## Table: volume per atom, band gap and net spin moment per atom of crystals that contain oxygen

Entries: 10 crystals that contain oxygen. Columns: volume per atom, band gap and net spin moment per atom, as calculated with r2SCAN in VASP.

```
crystal            volume per atom (Å³)  band gap (eV)  net moment per atom (μB)
VGaO3 (R3c)                        10.0           0.44                       0.4
NbVO4 (C2/c)                       10.1           0.20                       0.3
HfTiTaO6 (Imm2)                    10.2           0.00                       0.1
Ta2VMoO6 (R3)                      11.1           0.00                       0.3
Fe2PO5 (I4_1/amd)                  11.1           0.00                       0.0
CoBiO3 (R3m)                       11.8           0.00                       0.5
VFeO4 (Cmcm)                       11.9           0.80                       0.8
MgCo3O4 (Amm2)                     12.3           0.79                       1.1
Ba2AlOsO6 (Fm-3m)                  12.4           0.56                       0.3
Hf2TiVO8 (Pmm2)                    12.5           0.00                       0.1
```

Crystals with a larger band gap mostly have a larger net spin moment per atom. The comparison between NbVO4 and CoBiO3 breaks the pattern. The band gap is 0.20 eV for NbVO4 and 0.00 eV for CoBiO3, but the net spin moment per atom of NbVO4, 0.3 μB, is smaller than the 0.5 μB found for CoBiO3.